# Crystals that contain iridium: densities of states near the Fermi level

We calculated the densities of states near the Fermi level of 6 crystals that contain iridium with r2SCAN+rVV10, using VASP 6.6.1. The table shows the results. The calculations used crystal structures that had been relaxed beforehand with PBEsol. The mean atomic mass is taken from the formula, so it is not an output of the calculations.

```
crystal             mean atomic mass (u)  DOS within 0.2 eV of the Fermi level (states/eV per atom)
Cu5Ir3 (Cmm2)                     111.80                                                      0.661
PdIrGe (P6_3/mmc)                 123.76                                                      0.506
NiPd2IrGe2 (P-4m2)                101.50                                                      0.337
ScIrSi3 (I4mm)                     64.29                                                      0.279
IrRuSiGe (Pmn2_1)                  98.50                                                      0.260
NiPd2IrGe4 (Pm)                    94.28                                                      0.258
```

As a tendency, the mean atomic mass increases with the density of states near the Fermi level, so crystals with a higher density of states near the Fermi level mostly show a higher mean atomic mass. Compared with PdIrGe, Cu5Ir3 has a higher density of states near the Fermi level (0.661 states/eV per atom against 0.506 states/eV per atom) but a lower mean atomic mass (111.80 u against 123.76 u), which runs against the trend. Among these crystals, the density of states near the Fermi level is highest for Cu5Ir3 (0.661 states/eV per atom) and lowest for NiPd2IrGe4 (0.258 states/eV per atom).